# Results for crystals of space group P-62m that contain germanium: volume per atom and lattice parameter c

This section turns to 10 crystals of space group P-62m that contain germanium, whose volume per atom and lattice parameter c were computed with PBEsol as implemented in CP2K 2026.2 and are listed in the table that follows. It should be kept in mind that the mean atomic mass is determined by the formula and is not an outcome of the calculations.

```
crystal      mean atomic mass (u)  volume per atom (Å³)  c (Å)
HfRhGe                        118                 16.22  3.916
CaAuGe                        103                 20.65  4.402
Ti3W3SiGe2                     96                 15.33  3.258
Ti3Ta3SiGe2                    96                 15.91  3.564
CaInGe                         76                 24.63  4.586
CaCdGe                         75                 22.91  4.476
CaAgGe                         74                 21.24  4.423
Ti3Mo3SiGe2                    67                 15.33  3.258
Zr3Ti3SiGe2                    66                 17.75  3.730
Ti3Ni3SiGe2                    55                 13.42  3.656
```

On the whole, crystals with a larger lattice parameter c also tend to have a larger volume per atom, although the tendency is not without exceptions. An exception can be seen in Ti3Ni3SiGe2 compared with Ti3W3SiGe2, since Ti3Ni3SiGe2 has a larger lattice parameter c (3.656 Å as opposed to 3.258 Å) but a smaller volume per atom (13.42 Å³ as opposed to 15.33 Å³). Taken as a group, the 4 crystals that contain calcium show a mean lattice parameter c of 4.472 Å, compared with 3.564 Å for the others.